Results for crystals of the WC type that contain nitrogen: lattice parameter c and mean nearest-neighbour distance

The table lists the lattice parameter c and mean nearest-neighbour distance of 9 crystals of the WC type that contain nitrogen. All values were calculated with PET-OMat-S in UPET 0.3.1.

```
crystal   c (Å)  mean nearest-neighbour distance (Å)
GdN      3.0915                               2.4964
InN      2.9553                               2.3912
ZrN      2.9200                               2.3264
HfN      2.9062                               2.2996
NbN      2.8942                               2.2470
TaN      2.8898                               2.2377
WN       2.9412                               2.2079
GaN      2.6949                               2.1803
VN       2.6485                               2.0632
```

Where the lattice parameter c is larger, the mean nearest-neighbour distance is mostly larger too. WN and HfN go against this tendency. WN has the larger lattice parameter c, 2.9412 Å against 2.9062 Å. Yet its mean nearest-neighbour distance is smaller, 2.2079 Å against 2.2996 Å.